Listed in the table are the density, band gap and volume per atom of 7 crystals of space group P3m1, computed with rSCAN using the GPAW code.

\begin{tabular}{lrrr}
\hline
crystal & density (g/cm³) & band gap (eV) & volume per atom (Å³) \\
\hline
HgPbS2 & 6.42 & 1.0 & 30.50 \\
GaAlN2 & 4.68 & 3.4 & 11.06 \\
CdZnS2 & 4.52 & 1.9 & 22.24 \\
YAl2GaN4 & 4.48 & 2.7 & 12.44 \\
GaAlAs2 & 4.47 & 1.2 & 22.91 \\
MgCdS2 & 3.48 & 2.5 & 23.94 \\
GaAlP2 & 3.21 & 1.8 & 20.53 \\
\hline
\end{tabular}

As a rule, though not without exceptions, the crystals whose band gap is larger have a smaller volume per atom. MgCdS2 and GaAlP2 are an example that does not fit. Although the band gap of MgCdS2 is larger (2.5 eV, versus 1.8 eV for GaAlP2), its volume per atom is larger (23.94 Å³, versus 20.53 Å³).

Taking the mean volume per atom of the 3 crystals that contain sulfur gives 25.56 Å³, and the same mean for all the others gives 16.73 Å³. In the series GaAlN2 11.06 Å³, GaAlP2 20.53 Å³, GaAlAs2 22.91 Å³, only one element changes, moving down its group of the periodic table, and the volume per atom increases each time. HgPbS2 stands out with the largest volume per atom in the table (30.50 Å³), while the smallest volume per atom belongs to GaAlN2 (11.06 Å³).